**Films with (010) faces and their calculated minimum direct gap, ionisation energy and electron affinity**

This brief covers 9 films with (010) faces. Their minimum direct gap, ionisation energy and electron affinity, as listed in the table, were calculated with optB88-vdW in CP2K.

| crystal | crystal structure | film | minimum direct gap (eV) | ionisation energy (eV) | electron affinity (eV) |
|---|---|---|---|---|---|
| Al4SbAs2P(010) | Cm | 8.1 Å | 1.5 | 5.3 | 4.1 |
| SnS(010) | Pnma | 8.0 Å | 1.1 | 5.1 | 4.0 |
| PtI2(010) | P2_1/c | 12.8 Å | 0.5 | 5.8 | 5.4 |
| Li2O(010) | Pnma | 4.6 Å | 2.2 | 3.9 | 1.7 |
| RbAuI3(010) | C2/m | 11.8 Å | 0.6 | 6.0 | 5.4 |
| CsI3(010) | Pnma | 10.2 Å | 1.5 | 5.9 | 4.3 |
| Sc2GeTe2Se2(010) | Imm2 | 8.7 Å | 0.8 | 5.1 | 4.3 |
| ZrTiO4(010) | P2_12_12 | 12.8 Å | 2.7 | 6.9 | 4.2 |
| Si3Sn(010) | Fmm2 | 14.5 Å, H-capped | 0.8 | 4.6 | 3.9 |

A higher ionisation energy is, for the most part, accompanied by a larger electron affinity. ZrTiO4(010) and PtI2(010) run against this tendency. The ionisation energy of ZrTiO4(010) is higher (6.9 eV against 5.8 eV), yet its electron affinity is smaller (4.2 eV against 5.4 eV).